For 11 point defects in crystals that contain tellurium, the distance to the site's neighbours and density of states near the Fermi level were obtained from PBEsol calculations in GPAW 26.7.0 and are collected in the following table.

```
crystal,crystal structure,defect,mean distance to neighbours (Å),DOS within 0.4 eV of the Fermi level (states/eV per atom)
CdPbTe2,R-3m,14.3% Al,2.90,0.2
HfTeSe,–,"8.33% As, sheet",2.62,0.2
In2GeTe4,–,"6.25% Cl, sheet",3.10,0.2
AlCuTe2,R-3m,"Zn-doped, cell of 28 atoms",2.82,0.4
GaIn2Te2Se,P3m1,25% Pb,3.20,0.4
GaGeSbTe4,–,"Al-doped, sheet, cell of 28 atoms",2.72,0.4
MoTe2,–,"25% Bi, sheet",3.06,0.4
Mo4Te5S3,–,"20% As, sheet",2.55,0.4
PdTe,NiAs type,"Au-doped, cell of 32 atoms",2.85,0.5
Ti2PTe2,–,"14.3% B, sheet",2.31,0.5
ReTe2,Pa-3,12.5% Bi,2.91,0.9
```

- The distance to the site's neighbours ranges from 2.31 Å for Ti2PTe2 with 14.3% B to 3.20 Å for GaIn2Te2Se with 25% Pb.
- The density of states near the Fermi level does not vary in any systematic way with the distance to the site's neighbours for these crystals.
- Although CdPbTe2 with 14.3% Al and ReTe2 with 12.5% Bi have nearly equal values of the distance to the site's neighbours, 2.90 Å and 2.91 Å, the density of states near the Fermi level is 0.2 states/eV per atom for CdPbTe2 with 14.3% Al and 0.9 states/eV per atom for ReTe2 with 12.5% Bi.